### Minimum direct gaps for a set of crystals of 5 elements

The minimum direct gaps shown below were computed for 6 crystals of 5 elements using PBEsol+D3(BJ) in GPAW 26.7.0. Structural relaxation had been carried out beforehand with PBE, and these structures were used without change. The mean atomic mass listed in the table follows from the formula alone and was not computed.

```
crystal               mean atomic mass (u)  minimum direct gap (eV)
Al2In2SbAs2P (C2)                       73                     0.48
Ca3Zn6BiAs3P2 (P31m)                    67                     0.27
Mg2Cd2P2BrCl (C2)                       56                     1.88
RbSrLaTeO6 (F-43m)                      54                     3.05
KBe2BCl2O3 (R32)                        21                     5.57
KBe2BO3F2 (R32)                         17                     5.96
```

In terms of minimum direct gap, the table spans from Ca3Zn6BiAs3P2, at 0.27 eV, up to KBe2BO3F2, at 5.96 eV. On the whole, the mean atomic mass is lower where the minimum direct gap is larger, although the trend is not strict. An example of an exception is provided by Al2In2SbAs2P and Ca3Zn6BiAs3P2. The minimum direct gap is larger for Al2In2SbAs2P (0.48 eV) than for Ca3Zn6BiAs3P2 (0.27 eV), but the mean atomic mass is higher for Al2In2SbAs2P, at 73 u against 67 u.